Calculated maximum zone-centre phonon frequency without LO shift and entropy at 298 K of crystals of space group Pm-3n

This table collects 20 crystals of space group Pm-3n together with their maximum zone-centre phonon frequency without LO shift and entropy at 298 K. The values come from calculations with PET-OMAD-S, run in UPET.

```
crystal,"max. phonon at Γ, no LO shift (cm⁻¹)",entropy at 298 K (J/(K·mol of atoms))
Ta3Au,230.55,42
Zr3Hg,224.50,40
Zr3Au,225.19,39
Ta3Sb,218.54,37
Nb3Os,288.03,34
Al3Pt,523.14,33
Nb3Sb,232.92,33
Ti3Sb,272.71,32
V3Au,252.92,31
Ti3Pt,311.69,31
W3Si,323.16,30
V3Sn,259.13,29
GaMo3,265.52,28
Mo3Ge,270.57,28
V3Ir,313.88,27
V3Sb,275.53,27
Cr3Sn,308.03,26
AlMo3,350.54,25
Mo3Si,340.07,24
Cr3Si,418.65,20
```

The entropy at 298 K runs from 20 J/(K·mol of atoms) for Cr3Si up to 42 J/(K·mol of atoms) for Ta3Au. As a general tendency, the entropy at 298 K is lower where the maximum zone-centre phonon frequency without LO shift is higher. Al3Pt and V3Sb go against this. With 523.14 cm⁻¹, Al3Pt has the higher maximum zone-centre phonon frequency without LO shift (for V3Sb it is 275.53 cm⁻¹), but the entropy at 298 K of Al3Pt, 33 J/(K·mol of atoms), is higher than that of V3Sb, 27 J/(K·mol of atoms). The 3 crystals that contain gold have a mean entropy at 298 K of 37 J/(K·mol of atoms). For the others, the mean is 30 J/(K·mol of atoms). Ta3Au and Nb3Sb are close in maximum zone-centre phonon frequency without LO shift, 230.55 cm⁻¹ against 232.92 cm⁻¹, yet they differ clearly in entropy at 298 K, 42 J/(K·mol of atoms) against 33 J/(K·mol of atoms).